**Crystals that contain tin compared by elastic constant C13, elastic constant C12, c-axis product of resistivity and mean free path and Young's modulus**

Listed here are 6 crystals that contain tin with their elastic constant C13, elastic constant C12, c-axis product of resistivity and mean free path and Young's modulus, all calculated at the r2SCAN level using the unnamed code.

| crystal | structure | C13 (GPa) | C12 (GPa) | c-axis product of resistivity and mean free path (×10⁻¹⁶ Ω m²) | Young's modulus (GPa) |
|---|---|---|---|---|---|
| PdPtSn2 | P-3m1 | 92.3 | 120.8 | 18.377 | 107 |
| NiAgSn2 | P-3m1 | 64.1 | 69.8 | 16.535 | 98 |
| CuAg2Sn | I-4m2 | 92.9 | 79.3 | 15.200 | 55 |
| AuSn | NiAs type | 61.5 | 78.7 | 12.055 | 63 |
| NiPdSn2 | P-3m1 | 93.0 | 107.6 | 17.832 | 116 |
| CoNiSn2 | P4/mmm | 113.4 | 123.8 | 13.606 | 45 |

Of these crystals, PdPtSn2 has the largest c-axis product of resistivity and mean free path, at 18.377 ×10⁻¹⁶ Ω m², whilst AuSn has the smallest c-axis product of resistivity and mean free path, at 12.055 ×10⁻¹⁶ Ω m². In most cases a crystal with a larger c-axis product of resistivity and mean free path also has a higher Young's modulus. The tendency does not hold for PdPtSn2 against NiPdSn2: the c-axis product of resistivity and mean free path is larger for PdPtSn2 (18.377 ×10⁻¹⁶ Ω m² against 17.832 ×10⁻¹⁶ Ω m²), whereas its Young's modulus is lower (107 GPa against 116 GPa).